The longitudinal speed of sound and density in this table were calculated for 11 crystals of space group C2/m with LDA. The calculations were run in CP2K 2026.2. The mean atomic mass is not a result of the calculations but follows directly from the formula.

| crystal | longitudinal speed of sound (km/s) | mean atomic mass (u) | density (g/cm³) |
|---|---|---|---|
| Ti2SiGe | 6.295 | 49.1 | 5.615 |
| Al3Cu | 6.138 | 36.1 | 4.209 |
| Ge3SnTe4 | 4.034 | 105.9 | 6.575 |
| GeSn2Te2Se2 | 3.401 | 103.3 | 6.372 |
| Ge7TeSe6 | 4.742 | 79.3 | 6.082 |
| Pb7TeSe6 | 3.403 | 146.6 | 8.774 |
| GeSn2Se4 | 3.551 | 89.4 | 6.000 |
| Sn7TeSe6 | 3.953 | 102.3 | 6.454 |
| SnPb2TeS2 | 3.633 | 120.8 | 7.572 |
| GeSn2Te4 | 3.074 | 117.2 | 6.517 |
| Si3Sn | 6.332 | 50.7 | 3.767 |

The longitudinal speed of sound is highest for Si3Sn and lowest for GeSn2Te4, with values of 6.332 km/s and 3.074 km/s. Taken as a whole, the table shows a tendency for the longitudinal speed of sound to be lower in crystals whose mean atomic mass is higher. For Ge3SnTe4 (mean atomic mass 105.9 u, longitudinal speed of sound 4.034 km/s) and GeSn2Se4 (mean atomic mass 89.4 u, longitudinal speed of sound 3.551 km/s), the tendency fails: the higher mean atomic mass belongs to Ge3SnTe4, yet its longitudinal speed of sound is higher. The tendency is broken again by SnPb2TeS2 and GeSn2Te2Se2. With 120.8 u, the mean atomic mass of SnPb2TeS2 is higher than the 103.3 u of GeSn2Te2Se2, whereas its longitudinal speed of sound is higher, at 3.633 km/s compared with 3.401 km/s. The series Ge7TeSe6 4.742 km/s, Sn7TeSe6 3.953 km/s, Pb7TeSe6 3.403 km/s replaces one element by the next heavier one in its group, and the longitudinal speed of sound decreases each time. Among the 7 crystals that contain tellurium, the longitudinal speed of sound averages 3.749 km/s, while the others average 5.579 km/s. Densities from LDA are usually slightly too high, because the volumes it gives are slightly smaller than measured.